This table covers 7 crystals of space group P-6m2. The columns give density, minimum direct gap and volume per atom, calculated with PBE+rVV10L using VASP.

```
crystal    density (g/cm³)  minimum direct gap (eV)  volume per atom (Å³)
WMoTe2Se2            8.319                    0.458                 23.05
MoSeS                5.891                    0.801                 19.45
WMoTe4               8.578                    0.940                 25.50
WMoSe4               7.911                    1.291                 20.84
WMoS4                6.169                    1.490                 18.30
AlBN2                2.137                    2.438                 12.78
BN                   2.229                    4.461                  9.24
```

Of all entries, WMoTe4 has the highest density (8.578 g/cm³). AlBN2 has the lowest (2.137 g/cm³). Where the volume per atom is larger, the density is usually higher too.

The tendency does not hold for MoSeS and WMoS4. MoSeS has a larger volume per atom (19.45 Å³ vs. 18.30 Å³). Its density is nonetheless lower (5.891 g/cm³ vs. 6.169 g/cm³). The density follows from mean atomic mass over volume per atom. For mass in u and volume in Å³, the factor 1.6605 converts the result to g/cm³. The density increases steadily along WMoS4 6.169 g/cm³, WMoSe4 7.911 g/cm³, WMoTe4 8.578 g/cm³. Only one element changes, going down its group.